# Formation energy and volume per atom for a set of crystals of two elements

Listed here are the formation energy and volume per atom of 8 crystals of two elements, as obtained from PW91 calculations run in GPAW. One column, the mean atomic mass, comes from the formula rather than from the calculations.

| crystal | structure | formation energy (eV/atom) | volume per atom (Å³) | mean atomic mass (u) |
|---|---|---|---|---|
| CaF2 | Pnma | -3.90 | 12.8 | 26.02 |
| TiAl3 | I4/mmm | -0.40 | 16.0 | 32.20 |
| ZrO2 | fluorite | -3.45 | 11.0 | 41.07 |
| AlCu | P4/mmm | -0.16 | 13.6 | 45.26 |
| TiZn | R-3m | -0.04 | 15.9 | 56.62 |
| ZnSe | wurtzite | -0.72 | 23.5 | 72.18 |
| NbCu | NiAs type | 0.56 | 16.6 | 78.23 |
| ZrCd2 | cubic Laves | -0.03 | 21.4 | 105.35 |

- There is a tendency for the mean atomic mass to be higher when the volume per atom is larger.
- Compare TiAl3 with AlCu. The volume per atom of TiAl3 is larger (16.0 Å³ against 13.6 Å³), while its mean atomic mass is lower (32.20 u against 45.26 u), contrary to the tendency.
- Of the crystals in the table, ZnSe has the largest volume per atom (23.5 Å³) and ZrO2 the smallest (11.0 Å³).